We report the band gap and volume per atom of 8 crystals that contain tellurium. All values were obtained from r2SCAN+D3(BJ)-ATM calculations performed with the unnamed code.

| crystal | band gap (eV) | volume per atom (Å³) |
|---|---|---|
| PtTeSe (P3m1) | 0.00 | 22.792 |
| La3Te2S (I4/mmm) | 0.00 | 31.066 |
| LaAgTeO (P3m1) | 0.00 | 25.714 |
| TaWTeS3 (P3m1) | 0.00 | 20.500 |
| GaTe (P6_3/mmc) | 0.60 | 30.700 |
| GaInTe3 (Cmc2_1) | 0.84 | 32.440 |
| CaTe (rock salt) | 1.91 | 31.893 |
| MgTe (wurtzite) | 3.23 | 33.320 |

A larger volume per atom is, for the most part, accompanied by a larger band gap. One departure from the trend concerns La3Te2S and GaTe: the volume per atom of La3Te2S is larger (31.066 Å³ versus 30.700 Å³), yet its band gap (0.00 eV) is smaller than that of GaTe (0.60 eV).